### On the change in volume per atom, distance to the site's neighbours and substitution energy of point defects in crystals that contain gold

For 11 point defects in crystals that contain gold, the change in volume per atom, distance to the site's neighbours and substitution energy were calculated in the unnamed code with r2SCAN+rVV10, and the table collects the results.

| crystal | crystal structure | defect | change in volume (%) | mean distance to neighbours (Å) | substitution energy (eV) |
|---|---|---|---|---|---|
| Ag6Au7 | R-3m | Pb-doped, cell of 52 atoms | 0.982 | 3.272 | -0.005 |
| Au | fcc | Cu-doped, cell of 27 atoms | -1.109 | 2.845 | -0.011 |
| V2AuPdS4 | P-3m1 | Mn-doped, cell of 32 atoms | -0.784 | 2.289 | 1.898 |
| Ti3Au | Pm-3n | Hf-doped, cell of 32 atoms | 0.978 | 2.983 | 0.243 |
| AuSn | NiAs type | Li-doped, cell of 32 atoms | -0.685 | 2.802 | -0.461 |
| Zr2AuIrSn2 | R3m | Ru-doped, cell of 24 atoms | 0.042 | 2.713 | 1.506 |
| Ta3Au | Pm-3n | V-doped, cell of 32 atoms | -0.671 | 2.993 | -0.133 |
| CuAu | P4/mmm | Zn-doped, cell of 32 atoms | 0.406 | 2.753 | -0.383 |
| Ba3Zn2Au2P4 | P-3m1 | Hg-doped, cell of 44 atoms | 0.674 | 2.667 | 0.644 |
| Au2PdSn3 | R-3c | Ni-doped, cell of 24 atoms | -1.171 | 2.697 | 0.768 |
| Cu3Au | Cu3Au type | Ag-doped, cell of 32 atoms | 1.437 | 2.698 | 0.334 |

- The smallest distance to the site's neighbours in the table belonged to Mn-doped V2AuPdS4 (2.289 Å), the largest to Pb-doped Ag6Au7 (3.272 Å).
- A higher substitution energy tended to go with a smaller distance to the site's neighbours.
- One exception was Pb-doped Ag6Au7: its substitution energy was higher than that of Li-doped AuSn (-0.005 eV against -0.461 eV), yet its distance to the site's neighbours was larger (3.272 Å against 2.802 Å).
- A further exception appeared when Hf-doped Ti3Au was compared with Zn-doped CuAu. Despite the higher substitution energy of Hf-doped Ti3Au (0.243 eV, against -0.383 eV for Zn-doped CuAu), the distance to the site's neighbours of Hf-doped Ti3Au came out larger: 2.983 Å for Hf-doped Ti3Au and 2.753 Å for Zn-doped CuAu.

All defects were treated as neutral, with energies referred to exchange of atoms with the pure elements.